For this table we took 15 crystals that contain vanadium and ran PBEsol+DMFT calculations in w2dynamics 1.1.5 on the bands of Quantum ESPRESSO 7.5 to get their Sommerfeld coefficient, maximum lasting d-shell moment and maximum instantaneous d-shell moment. The geometries came from an earlier relaxation with r2SCAN. DMFT describes the paramagnet at 600 K. The mean atomic mass column came from the formulas, not from the calculations.

```
crystal            mean atomic mass (u)  Sommerfeld coefficient γ (mJ/(K²·mol of atoms))  max. lasting moment of a d shell (μB)  max. instantaneous moment of a d shell (μB)
VAu3O4 (I-42m)                       88                                             0.55                                  0.025                                        1.521
TaV3B4 (Cm)                          47                                             0.93                                  0.074                                        1.781
Zr3VC4 (Cmmm)                        47                                             1.01                                  0.206                                        1.737
Zr2Ta2VN5 (P-6m2)                    67                                             1.09                                  0.127                                        1.698
VWB4 (Pmma)                          46                                             1.25                                  0.220                                        1.800
Zr2VC3 (P-3m1)                       45                                             1.29                                  0.192                                        1.734
VRh12Sb3 (Im-3m)                    103                                             1.34                                  0.043                                        1.822
VC (rock salt)                       31                                             1.55                                  0.108                                        1.723
VGaS2 (R-3m)                         46                                             1.68                                  0.387                                        1.885
V7Pt (Im-3m)                         69                                             2.29                                  0.217                                        1.912
VGe2 (P6_222)                        65                                             2.73                                  0.301                                        1.909
Ta2VRu2N5 (P-6m2)                    69                                             2.76                                  0.325                                        1.681
ZrV3N4 (Pm-3m)                       38                                             4.26                                  0.915                                        1.937
TiVN2 (P4/mmm)                       32                                             4.74                                  1.282                                        2.101
TaV (P4/nmm)                        116                                             4.85                                  0.409                                        1.914
```

TiVN2 stood out with the largest maximum instantaneous d-shell moment of the set, 2.101 μB, and VAu3O4 with the smallest maximum instantaneous d-shell moment, 1.521 μB. On the whole, maximum instantaneous d-shell moment and maximum lasting d-shell moment moved together here. Where the maximum instantaneous d-shell moment was larger, the maximum lasting d-shell moment was mostly larger. An exception we marked was VRh12Sb3. Its maximum instantaneous d-shell moment of 1.822 μB was larger than the 1.681 μB of Ta2VRu2N5, but its maximum lasting d-shell moment of 0.043 μB came out smaller than the 0.325 μB of Ta2VRu2N5. ZrV3N4 had a maximum instantaneous d-shell moment of 1.937 μB and TaV one of 1.914 μB, nearly equal, yet the maximum lasting d-shell moment of ZrV3N4 was 0.915 μB and that of TaV was 0.409 μB.